## Calculated outward shift of the neighbours, maximum shift of a host atom and defect formation energy of point defects in crystals that contain beryllium

Calculated values of outward shift of the neighbours, maximum shift of a host atom and defect formation energy are given for 15 point defects in crystals that contain beryllium. All calculations were carried out in MACE 0.3.16 at the MACE-MPA-0 level.

| crystal | crystal structure | defect | mean outward shift of neighbours (Å) | max. shift of a host atom (Å) | defect formation energy (eV) |
|---|---|---|---|---|---|
| Be3CdHgSe5 | Imm2 | Se vacancy (site 5 of 5), cell of 49 atoms | 0.65 | 0.79 | 1.5 |
| BeSe | zinc blende | Se vacancy, cell of 31 atoms | 0.54 | 0.54 | 2.4 |
| ZnBeO2 | P3m1 | O vacancy (next to 3 Be and 1 Zn), cell of 35 atoms | 0.19 | 0.40 | 5.7 |
| NaBeSb | P6_3/mmc | Sb-on-Be antisite, −1.6% biaxial strain in the (0001) plane, cell of 24 atoms | 0.13 | 0.35 | 1.3 |
| YBe2BrN2 | P-6m2 | Y vacancy, cell of 23 atoms | 0.03 | 0.29 | 2.5 |
| ZnBe3O4 | I-42m | Zn-on-Be antisite (site 2 of 2), +0.5% biaxial strain in the (001) plane, cell of 32 atoms | 0.23 | 0.23 | 3.1 |
| MnBe2Co | Heusler | Mn vacancy, cell of 31 atoms | -0.19 | 0.19 | 1.2 |
| TiBeB | P-6m2 | Ti-on-Be antisite, cell of 24 atoms | 0.15 | 0.18 | 3.8 |
| BeO | wurtzite | Be vacancy, cell of 35 atoms | 0.17 | 0.17 | 8.0 |
| Be4Se3S | P-43m | Be vacancy, cell of 63 atoms | 0.02 | 0.15 | 2.5 |
| Be5SO4 | R3m | Be vacancy (site 4 of 5), cell of 39 atoms | 0.15 | 0.15 | 3.9 |
| Mg2BeSeS2 | P3m1 | Se-on-S antisite (next to 3 Be and 1 Mg), cell of 24 atoms | 0.09 | 0.11 | 0.0 |
| BeNi | P4/mmm | Be-on-Ni antisite, −0.8% biaxial strain in the (001) plane, cell of 32 atoms | 0.01 | 0.04 | 0.0 |
| Be | hcp | Be vacancy, cell of 71 atoms | 0.00 | 0.02 | 0.8 |
| Be4GaRe | F-43m | Ga vacancy, cell of 23 atoms | -0.01 | 0.02 | 2.5 |

A tendency is seen for the maximum shift of a host atom to be larger where the outward shift of the neighbours is larger. One deviation is found for the Se-on-S antisite in Mg2BeSeS2 and the Mn vacancy in MnBe2Co. The outward shift of the neighbours is 0.09 Å for the Se-on-S antisite in Mg2BeSeS2 and -0.19 Å for the Mn vacancy in MnBe2Co, while the maximum shift of a host atom is 0.11 Å and 0.19 Å, so the maximum shift of a host atom of the Se-on-S antisite in Mg2BeSeS2 is smaller despite its larger outward shift of the neighbours.

Defects are modelled as neutral. The atoms added or removed are exchanged with the pure elements in the energies given.